## Ionisation energy and maximum atomic spin moment for a set of films that contain barium

Below are calculated values of ionisation energy and maximum atomic spin moment for 9 films that contain barium. The calculations used HSE06 in the unnamed plane-wave code. Before these calculations, each structure had been relaxed with PBEsol.

```
crystal             crystal structure                     film  ionisation energy (eV)  max. spin moment of an atom (μB)
Ba2CuP2S2O6(001)                    –   13 Å, S at the surface                    7.15                              0.76
Ba3IrSO5(010)                       –   12 Å, S at the surface                    4.59                              1.38
Ba2CoAg2Se2O2(100)             I4/mmm                    4.0 Å                    2.62                              2.59
Ba3IrO6(010)                        –   12 Å, O at the surface                    4.84                              1.45
Ba3IrSeO5(010)                      –  12 Å, Se at the surface                    4.63                              1.37
Ba2CuP2Se2O6(001)                   –  13 Å, Se at the surface                    6.46                              0.73
Ba2TiMnSe6(10-10)               P-3m1                   12.0 Å                    4.31                              3.50
Ba2CuP2O8(001)                      –   13 Å, O at the surface                    6.71                              0.77
Ba2TiMnSe5S(10-10)                  –   12 Å, S at the surface                    4.25                              3.45
```

Of all entries, Ba2CuP2S2O6(001) shows the highest ionisation energy (7.15 eV). The lowest ionisation energy belongs to Ba2CoAg2Se2O2(100) (2.62 eV). The maximum atomic spin moment tends to fall as the ionisation energy rises. Some crystals do not follow this. Compare Ba2TiMnSe6(10-10) with Ba2CoAg2Se2O2(100). The ionisation energy of Ba2TiMnSe6(10-10) is higher, at 4.31 eV versus 2.62 eV. Its maximum atomic spin moment, at 3.50 μB versus 2.59 μB, is larger all the same. The mean ionisation energy is 6.77 eV for the 3 crystals that contain phosphorus. It is 4.21 eV for the remaining ones.